The table below holds the ionisation energy, electron affinity and minimum direct gap for 8 films that contain oxygen. All values are computed with TASK in VASP 6.6.1. I took the crystal structures as relaxed with HSE06 and did not relax them again.

| crystal | crystal structure | film | ionisation energy (eV) | electron affinity (eV) | minimum direct gap (eV) |
|---|---|---|---|---|---|
| MgGeO3(10-11) | R-3 | 4.1 Å | 5.31 | 0.5 | 5.070 |
| ZrGeO4(101) | I4_1/a | 8.8 Å | 6.20 | 1.5 | 4.756 |
| ScTaO4(110) | P2/c | 11.0 Å | 6.63 | 2.2 | 4.506 |
| MgNiO3(0001) | R-3 | 4.5 Å | 4.02 | 2.2 | 1.857 |
| ZnMoO4(001) | P2/c | 4.9 Å | 8.14 | 3.9 | 4.251 |
| In2O3(11-20) | R-3c | 11.0 Å | 6.64 | 4.8 | 1.871 |
| ScVO4(001) | I4_1/a | 13.2 Å | 8.17 | 4.9 | 3.237 |
| SnO2(101) | rutile | 10.7 Å | 7.38 | 5.4 | 1.989 |

Crystals with a larger electron affinity mostly have a higher ionisation energy as well. Against this tendency, the ionisation energy of MgNiO3(0001) (4.02 eV) is lower than that of ZrGeO4(101) (6.20 eV), although MgNiO3(0001) has a larger electron affinity (2.2 eV against 1.5 eV). The ionisation energy is highest for ScVO4(001), at 8.17 eV, and lowest for MgNiO3(0001), at 4.02 eV.